## Films with (11-20) faces, surface energy, density of states near the Fermi level and work function

Calculated with PBE in CP2K, the surface energy, density of states near the Fermi level and work function of 10 films with (11-20) faces are listed here.

```
crystal         crystal structure    film  surface energy (J/m²)  DOS within 0.2 eV of the Fermi level (states/eV per atom)  work function (eV)
TaNb3N4(11-20)              P-6m2   4.5 Å                  2.491                                                       0.71                 4.0
HfTiC2(11-20)                R-3m   4.8 Å                  3.709                                                       0.48                 3.7
TaCu(11-20)               WC type   9.8 Å                  1.983                                                       0.81                 3.8
WN(11-20)                 WC type   8.5 Å                  1.704                                                       0.53                 4.5
PtTe(11-20)                  R-3m   5.9 Å                  0.901                                                       0.65                 4.5
HfMoC(11-20)                 P3m1   6.3 Å                  2.757                                                       0.70                 3.4
MgHf(11-20)               WC type   9.1 Å                  1.245                                                       0.80                 3.5
Al(11-20)                     hcp  15.8 Å                  0.989                                                       0.44                 4.3
CoPdSeO(11-20)                R3m   7.9 Å                  0.390                                                       0.73                 4.9
RhRu(11-20)                  R-3m   6.7 Å                  2.650                                                       1.59                 4.3
```

Work function ranges from 3.4 eV for HfMoC(11-20) to 4.9 eV for CoPdSeO(11-20). Where the work function is larger, the surface energy is mostly lower. RhRu(11-20) and MgHf(11-20) go against this tendency. The work function of RhRu(11-20) is 4.3 eV and that of MgHf(11-20) is 3.5 eV, but the surface energy of RhRu(11-20), 2.650 J/m², is higher than that of MgHf(11-20), 1.245 J/m².